Band gaps of crystals of three elements

Table of band gaps, calculated with LDA in GPAW 26.7.0, covering 8 crystals of three elements. Before these runs the structures were relaxed with a different method, PBEsol. The column of mean atomic mass was worked out from the formulae, not calculated.

| crystal | band gap (eV) | mean atomic mass (u) |
|---|---|---|
| Si2CO6 (C2) | 6.171 | 18.2 |
| SiGeO4 (Pc) | 4.058 | 27.5 |
| ZnGeN2 (R3m) | 0.000 | 41.5 |
| Zr2HfO6 (P-3m1) | 3.341 | 50.8 |
| ZrHfO4 (I4_1/a) | 4.175 | 55.6 |
| GaSb2P3 (P-6m2) | 0.000 | 67.7 |
| CoCu6Pt (P4/mmm) | 0.000 | 79.4 |
| Ga3Sb2P (I-4m2) | 0.000 | 80.6 |

On the whole, crystals with a larger band gap have a lower mean atomic mass, though not without exception. Against the trend, ZrHfO4 has a mean atomic mass of 55.6 u, higher than the 41.5 u of ZnGeN2, even though its band gap of 4.175 eV is larger than the 0.000 eV of ZnGeN2. Taking only the 4 crystals that contain oxygen gives a mean band gap of 4.436 eV. All other entries give 0.000 eV.